## Band gap, effective hole mass and effective electron mass of crystals that contain tellurium

The table below lists the band gap, effective hole mass and effective electron mass of 6 crystals that contain tellurium, calculated with LDA in GPAW 26.7.0. Geometries were taken from a previous relaxation with PBE.

\begin{tabular}{lrrrr}
\hline
crystal & structure & band gap (eV) & hole mass (mₑ) & electron mass (mₑ) \\
\hline
ZnCdTe2 & P3m1 & 0.40 & 0.1 & 0.04 \\
AlGaCu2Te4 & I-4 & 0.39 & 0.1 & 0.05 \\
MgTe & P6\_3mc & 2.13 & 0.4 & 0.16 \\
MgPbTeSe & P3m1 & 0.77 & 0.5 & 0.38 \\
CdPbTeSe & P3m1 & 0.43 & 0.5 & 0.16 \\
Li2GeTeO6 & R3 & 1.67 & 2.1 & 0.56 \\
\hline
\end{tabular}

A larger effective electron mass mostly goes together with a larger band gap in this table. Exceptions exist, such as MgPbTeSe compared with MgTe. The effective electron mass of MgPbTeSe (0.38 mₑ) is larger than that of MgTe (0.16 mₑ), but its band gap (0.77 eV) is smaller than 2.13 eV. The smallest band gap is obtained for AlGaCu2Te4 (0.39 eV) and the largest band gap for MgTe (2.13 eV). Not all of these crystals are necessarily accessible in practice. Such calculations cannot show this, and some of the structures are hypothetical.